**Calculated maximum shift of a host atom, defect formation energy and outward shift of the neighbours of point defects in crystals that contain zirconium**

The table lists the maximum shift of a host atom, defect formation energy and outward shift of the neighbours of 15 point defects in crystals that contain zirconium, calculated with MACE-MPA-0 in MACE 0.3.16.

| crystal | crystal structure | defect | max. shift of a host atom (Å) | defect formation energy (eV) | mean outward shift of neighbours (Å) |
|---|---|---|---|---|---|
| Zr3HfO8 | P-42m | Zr vacancy (4-fold site), cell of 23 atoms | 0.60 | 15.45 | 0.3 |
| ZrGeO4 | I4_1/a | Ge-on-Zr antisite, cell of 24 atoms | 0.22 | 7.74 | 0.0 |
| NaLaZr2O6 | Imm2 | Na-on-La antisite, cell of 40 atoms | 0.22 | 6.19 | 0.1 |
| ZrHf2TiO8 | Pm | O vacancy (site 2 of 8), cell of 23 atoms | 0.21 | 5.86 | 0.1 |
| ZrP2 | Pnma | Zr-on-P antisite (6-fold site), cell of 24 atoms | 0.23 | 4.17 | -0.1 |
| ZrTi2Pb3O9 | P4mm | Pb vacancy (site 3 of 3), cell of 29 atoms | 0.20 | 4.06 | 0.2 |
| ZrTiPt2Sn2 | R3m | Sn vacancy (4-fold site), cell of 23 atoms | 0.09 | 3.57 | 0.0 |
| Zr2HfTiN4 | Pmm2 | N vacancy (site 1 of 4), cell of 31 atoms | 0.09 | 2.96 | 0.1 |
| ZrTi2N3 | P-3m1 | Zr vacancy, cell of 23 atoms | 0.10 | 2.94 | 0.0 |
| Zr2CO | R-3m | C vacancy, cell of 27 atoms | 0.06 | 2.65 | 0.0 |
| Zr2Hf2N3 | R3m | Hf vacancy (3-fold site), −0.8% biaxial strain in the (0001) plane, cell of 27 atoms | 0.09 | 2.55 | 0.0 |
| Zr4GeSb7 | Pm | Sb vacancy (site 2 of 7), cell of 23 atoms | 0.17 | 2.09 | 0.0 |
| Zr6MnTe2 | P-62m | Mn-on-Zr antisite (13-fold site), cell of 27 atoms | 0.09 | 1.30 | 0.0 |
| Zr4AlInN2 | P-6m2 | Al-on-In antisite, −2% biaxial strain in the (0001) plane, cell of 32 atoms | 0.04 | 0.02 | 0.0 |
| ZrTaNb2N4 | P-6m2 | Zr-on-Nb antisite, cell of 32 atoms | 0.03 | -1.18 | 0.0 |

The defect formation energy tended to be higher where the maximum shift of a host atom was larger, with some exceptions. Compared with the Sn vacancy in ZrTiPt2Sn2, the Sb vacancy in Zr4GeSb7 had a larger maximum shift of a host atom (0.17 Å against 0.09 Å) but a lower defect formation energy (2.09 eV against 3.57 eV), contrary to the trend. The mean maximum shift of a host atom was 0.25 Å among the 6 crystals that contain oxygen and 0.10 Å among those that did not. The defects were treated as neutral. Their energies were taken relative to the pure elements as the reservoir for added or removed atoms.